# Crystals of space group F-43m and their calculated transverse speed of sound, longitudinal speed of sound, volume per atom and shear modulus

The following data cover 17 crystals of space group F-43m. For each crystal they give the transverse speed of sound, longitudinal speed of sound, volume per atom and shear modulus, calculated with SevenNet-l3i5 in SevenNet.

\begin{tabular}{lrrrr}
\hline
crystal & transverse speed of sound (km/s) & longitudinal speed of sound (km/s) & volume per atom (Å³) & shear modulus (GPa) \\
\hline
Mg4SnPbO8 & 3.046 & 5.89 & 12.0 & 50.37 \\
MgZnRh4O8 & 2.270 & 5.72 & 11.6 & 33.24 \\
BaSrTiSnO6 & 3.869 & 6.73 & 13.5 & 89.84 \\
MgZnIn4O8 & 3.041 & 5.91 & 13.3 & 55.88 \\
Fe2RuSn & 1.207 & 4.60 & 14.6 & 13.74 \\
TaMnAlIr & 1.256 & 4.03 & 14.5 & 20.61 \\
Sc4ZnCdO8 & 3.558 & 6.92 & 12.8 & 56.78 \\
BaSrZrTiO6 & 3.803 & 6.93 & 13.8 & 79.82 \\
BaSrScTaO6 & 3.657 & 6.39 & 14.0 & 86.59 \\
MgGa4CdO8 & 3.205 & 6.48 & 11.4 & 58.01 \\
SiCO4 & 5.800 & 11.76 & 13.5 & 71.83 \\
HfGeO4 & 2.282 & 5.77 & 25.6 & 17.73 \\
MgZnAl4O8 & 4.885 & 8.89 & 9.8 & 94.48 \\
MgZnGa4O8 & 3.600 & 6.88 & 10.8 & 70.66 \\
CsRbTiCl6 & 1.208 & 2.31 & 31.5 & 4.10 \\
MgAl4SnO8 & 2.693 & 7.06 & 10.9 & 29.95 \\
CaLiAlAu & 1.487 & 3.40 & 19.0 & 13.10 \\
\hline
\end{tabular}

At 94.48 GPa, the shear modulus of MgZnAl4O8 is the highest in the set. At 4.10 GPa, that of CsRbTiCl6 is the lowest. In most cases, a higher transverse speed of sound goes with a higher shear modulus. SiCO4 runs against this tendency when compared with BaSrTiSnO6. Its transverse speed of sound is higher, with 5.800 km/s as opposed to 3.869 km/s. Its shear modulus, however, is lower, with 71.83 GPa as opposed to 89.84 GPa. Crystals that contain oxygen number 13 in this table. Their mean shear modulus is 61.17 GPa, compared with 12.89 GPa for the others. Moving one element down its group gives the series MgZnAl4O8 94.48 GPa, MgZnGa4O8 70.66 GPa, MgZnIn4O8 55.88 GPa. The shear modulus goes down with each step.